**Calculated density and volume per atom for crystals that contain cobalt**

The density and volume per atom below were calculated for 7 crystals that contain cobalt with LDA, using SIESTA. Mean atomic masses come from the formulas, not from the calculations.

| crystal | structure | density (g/cm³) | volume per atom (Å³) | mean atomic mass (u) |
|---|---|---|---|---|
| Hf4CoIr3Sb4 | P-43m | 13.06 | 19.5 | 153.05 |
| InCo3Au3Sn | Pmm2 | 12.74 | 16.3 | 125.15 |
| Al6CoCu4Rh | P2/m | 6.12 | 13.1 | 48.16 |
| Co2Pd2Si3Ge | Pm | 7.79 | 13.0 | 60.95 |
| TiCo2 | cubic Laves | 8.06 | 11.4 | 55.24 |
| CoPdB2 | I-4m2 | 8.90 | 8.7 | 46.74 |
| CoO | R-3m | 7.39 | 8.4 | 37.47 |

Mean atomic mass and volume per atom mostly rise together: a higher mean atomic mass usually means a larger volume per atom. One exception is Co2Pd2Si3Ge compared with Al6CoCu4Rh: a higher mean atomic mass (60.95 u against 48.16 u), but a smaller volume per atom (13.0 Å³ against 13.1 Å³). The largest volume per atom belongs to Hf4CoIr3Sb4 at 19.5 Å³, the smallest volume per atom to CoO at 8.4 Å³.